# A table of bulk modulus and density for crystals of space group I4/mmm that contain ruthenium

For 9 crystals of space group I4/mmm that contain ruthenium, the bulk modulus and density were computed with MACE-MPA-0 in MACE, and the results appear in the table. The column of mean atomic masses derived from the formulas, not from the calculations.

```
crystal        bulk modulus (GPa)  density (g/cm³)  mean atomic mass (u)
NiIrRu2                       314             14.0                 113.3
Al3Ru4Mo                      252              8.6                  72.6
NiRu2                         251             11.0                  86.9
Cr4Fe3RuN2                    205              8.0                  50.5
Co2Cu2Ru                      186              9.5                  69.2
Al2Ru                         175              6.2                  51.7
Ta2AlRuPb4O12                 170              9.6                  75.5
Al6Cu2Ru                       98              4.4                  43.3
Sr3Ru2Br2O5                    64              5.5                  58.7
```

No crystal in the table exceeded the bulk modulus of NiIrRu2, which came to 314 GPa, and none fell below the 64 GPa of Sr3Ru2Br2O5. Broadly, the crystals with the higher bulk moduli were also those with the higher densities. A counterexample came from Cr4Fe3RuN2 and Ta2AlRuPb4O12: with 205 GPa the bulk modulus of Cr4Fe3RuN2 was higher than the 170 GPa of Ta2AlRuPb4O12, but its density of 8.0 g/cm³ was lower than 9.6 g/cm³.